For 13 crystals of space group Fm-3m, the table gives the band gaps as obtained from PBEsol calculations carried out with Quantum ESPRESSO 7.5. The geometries entering these calculations come from an earlier relaxation with r2SCAN. The mean atomic mass is simply obtained from the formula, whereas the other values come from the calculations. We should keep in mind that PBEsol usually gives band gaps smaller than the measured values. We should keep in mind that such calculations do not show whether every one of these crystals can be made. Some are known only on paper.

| crystal | band gap (eV) | mean atomic mass (u) |
|---|---|---|
| CaV2O6 | 0.00 | 26 |
| SrV2O6 | 0.00 | 32 |
| K2PbF6 | 3.62 | 44 |
| ZrTiPb2O6 | 2.35 | 65 |
| Rb2SnI6 | 0.00 | 117 |
| MgV2O6 | 0.00 | 25 |
| Ba2YNbO6 | 3.01 | 55 |
| KSn2BiO6 | 1.20 | 58 |
| K2SiF6 | 7.59 | 24 |
| KZr2BiO6 | 0.84 | 53 |
| ZrSnPb2O6 | 2.48 | 72 |
| ZrNbPb2O6 | 0.00 | 69 |
| Rb2PtI6 | 0.35 | 125 |

Among the entries, 4 crystals contain potassium. Their band gap averages 3.31 eV, while the others average 0.91 eV. The band gap does not follow the mean atomic mass in any recognisable way here.